Tin-doped crystals: distance to the site's neighbours, substitution energy and change in volume per atom

Listed below are 8 tin-doped crystals with their distance to the site's neighbours, substitution energy and change in volume per atom, as obtained from MACE-MPA-0 calculations in MACE.

```
crystal     crystal structure                      defect  mean distance to neighbours (Å)  substitution energy (eV)  change in volume (%)
Ga2In4As5P               P3m1  Sn-doped, cell of 36 atoms                            2.760                       1.0                  1.16
InAgAu3                  P3m1  Sn-doped, cell of 30 atoms                            3.120                       0.1                  0.16
LaRhSi                  P2_13  Sn-doped, cell of 24 atoms                            2.581                       0.9                  2.11
ZnSe                 wurtzite  Sn-doped, cell of 36 atoms                            2.582                       3.1                  1.16
HfC                  P6_3/mmc  Sn-doped, cell of 32 atoms                            2.254                       4.1                  0.68
Hf4CN2                  I-4m2  Sn-doped, cell of 35 atoms                            2.410                       3.8                  0.78
InAs                rock salt  Sn-doped, cell of 32 atoms                            2.837                      -0.1                  0.06
GaAlN2                    R3m  Sn-doped, cell of 28 atoms                            2.080                       1.8                  3.10
```

The highest substitution energy in the table belongs to Sn-doped HfC (4.1 eV), the lowest substitution energy to Sn-doped InAs (-0.1 eV). A higher substitution energy mostly goes with a smaller distance to the site's neighbours in this set. Against the trend, Sn-doped Hf4CN2, although its substitution energy (3.8 eV) is higher than that of Sn-doped GaAlN2 (1.8 eV), has a distance to the site's neighbours of 2.410 Å, which is larger than the 2.080 Å of Sn-doped GaAlN2. For the 3 entries that contain indium, the mean substitution energy is 0.3 eV, compared with 2.7 eV for all other entries.

The energies listed are for neutral defects, with the pure elements as the reservoir for exchanged atoms.